# Band gaps for crystals of space group Cmmm that contain fluorine

I computed band gaps for 7 crystals of space group Cmmm that contain fluorine with GLLB-SC, using GPAW 26.7.0. The results are in the table. Structural relaxation was done separately, with PBEsol. The mean atomic mass is not a calculated result. It follows from the formula.

```
crystal   band gap (eV)  mean atomic mass (u)
MgCdF4            7.754                    35
Mg3CdF8           8.752                    28
ZnCdH2F2          2.335                    36
CaZnF4            8.970                    30
ZnCd3F8           5.873                    46
ZnCdF4            6.009                    42
Mg3ZnF8           9.850                    24
```

Crystals with a higher mean atomic mass mostly have a smaller band gap. CaZnF4 and Mg3CdF8 go against this. CaZnF4 has the higher mean atomic mass (30 u against 28 u), yet its band gap is larger: 8.970 eV against 8.752 eV. Mg3ZnF8 has the largest band gap in the table, 9.850 eV. ZnCdH2F2 has the smallest, 2.335 eV.